# Calculation record: mean nearest-neighbour distance and surface energy of films that contain indium

This table contains 8 films that contain indium. For each, the mean nearest-neighbour distance and surface energy were calculated with MACE-MPA-0 in MACE 0.3.16.

```
crystal	crystal structure	film	mean nearest-neighbour distance (Å)	surface energy (J/m²)
NaInS2(11-20)	R-3m	3.8 Å	2.5726	0.281
AlIn2Sb2As(010)	Imm2	19.9 Å	2.6455	0.393
GaIn4Sb5(100)	Imm2	6.8 Å	2.7681	0.401
Al5InSb6(10-10)	P31m	19.6 Å	2.6852	0.453
Ga3InP4(010)	Cm	9.8 Å	2.3796	0.652
La2ScInO6(010)	P2_1/c	8.5 Å	2.1573	1.089
GaInO3(0001)	R-3	4.7 Å	2.0104	1.258
Sc2AlInN4(010)	Cm	6.3 Å	2.0020	1.759
```

Of all entries, GaIn4Sb5(100) has the largest mean nearest-neighbour distance (2.7681 Å) and Sc2AlInN4(010) the smallest mean nearest-neighbour distance (2.0020 Å). In most cases, a larger mean nearest-neighbour distance goes with a lower surface energy. Compared with NaInS2(11-20), GaIn4Sb5(100) has a larger mean nearest-neighbour distance (2.7681 Å against 2.5726 Å) but a surface energy that is higher (0.401 J/m² against 0.281 J/m²). This pair runs against the tendency.